A table of crystals of space group P4/mmm: net spin moment per atom and mean nearest-neighbour distance

The table below lists the net spin moment per atom and mean nearest-neighbour distance of 11 crystals of space group P4/mmm, all calculated with PBEsol in VASP.

```
crystal	net moment per atom (μB)	mean nearest-neighbour distance (Å)
ZnCoTe2	0.00	2.7116
Mn2CoPt	2.24	2.5201
Ni2Cu2N	0.07	2.0083
CoSi	0.22	2.3878
FeCo6Pt	1.60	2.4772
TiAg2Au	0.25	2.7997
Ni4Cu5Pt	0.11	2.4364
Sr2MnSnO6	0.30	2.0775
KFeF3	0.00	2.2050
Al6CoNi4Pt	0.01	2.4888
VTeF2	0.29	2.0873
```

As far as this table goes, the mean nearest-neighbour distance and the net spin moment per atom seem to be unrelated. Among the 4 crystals that contain platinum, the mean net spin moment per atom comes to 0.99 μB, whereas the other crystals average 0.16 μB.